**Maximum gap near the Fermi level, maximum atomic spin moment and distance to the site's neighbours computed for a set of point defects in crystals that contain selenium**

We report the maximum gap near the Fermi level, maximum atomic spin moment and distance to the site's neighbours of 15 point defects in crystals that contain selenium. All values were computed with r2SCAN in the unnamed plane-wave code.

| crystal | crystal structure | defect | max. gap near the Fermi level (eV) | max. spin moment of an atom (μB) | mean distance to neighbours (Å) |
|---|---|---|---|---|---|
| KFeSe2 | C2/c | Co-doped, cell of 32 atoms | 0.46 | 3.34 | 2.340 |
| Bi2SeO2 | I4/mmm | 3.85% Ru | 0.64 | 3.32 | 2.326 |
| NaCrSe2 | R-3m | Te-doped, cell of 28 atoms | 1.00 | 2.98 | 2.713 |
| CdSe | wurtzite | 12.5% Ti | 1.44 | 1.57 | 2.595 |
| RbCa2AsSe | I-4m2 | P-doped, cell of 25 atoms | 0.50 | 0.46 | 2.766 |
| Mg2CdSe3 | Cc | As-doped, cell of 36 atoms | 1.48 | 0.42 | 2.626 |
| Mg2Cd3Se4S | Imm2 | As-doped, cell of 30 atoms | 0.98 | 0.42 | 2.627 |
| PtSn3SeS7 | R3m | As-doped, cell of 48 atoms | 0.41 | 0.33 | 2.676 |
| MgSe | wurtzite | Ag-doped, cell of 48 atoms | 2.75 | 0.28 | 2.629 |
| Y4Te4SeS | Imm2 | Bi-doped, cell of 30 atoms | 0.31 | 0.24 | 3.203 |
| CuBSe2 | I-42d | I-doped, cell of 32 atoms | 0.71 | 0.24 | 2.463 |
| Ga2HgSe4 | I-4 | 5% Bi | 0.46 | 0.19 | 2.739 |
| BiSeO | I4/mmm | As-doped, cell of 30 atoms | 0.32 | 0.19 | 2.319 |
| Zn4SeS3 | P-43m | In-doped, cell of 32 atoms | 1.55 | 0.17 | 2.634 |
| MgPSe3 | – | 12.5% Si, sheet | 2.48 | 0.08 | 2.244 |

The distance to the site's neighbours and the maximum gap near the Fermi level show no clear relation in this table. Averaged over the 4 crystals that contain sulfur, the distance to the site's neighbours is 2.785 Å. The other crystals give a mean of 2.524 Å. Bi-doped Y4Te4SeS has the largest distance to the site's neighbours in the table, at 3.203 Å. MgPSe3 with 12.5% Si has the smallest, at 2.244 Å. CdSe with 12.5% Ti and Ag-doped MgSe have nearly the same distance to the site's neighbours, at 2.595 Å and 2.629 Å. Their maximum gaps near the Fermi level differ clearly, at 1.44 eV and 2.75 eV.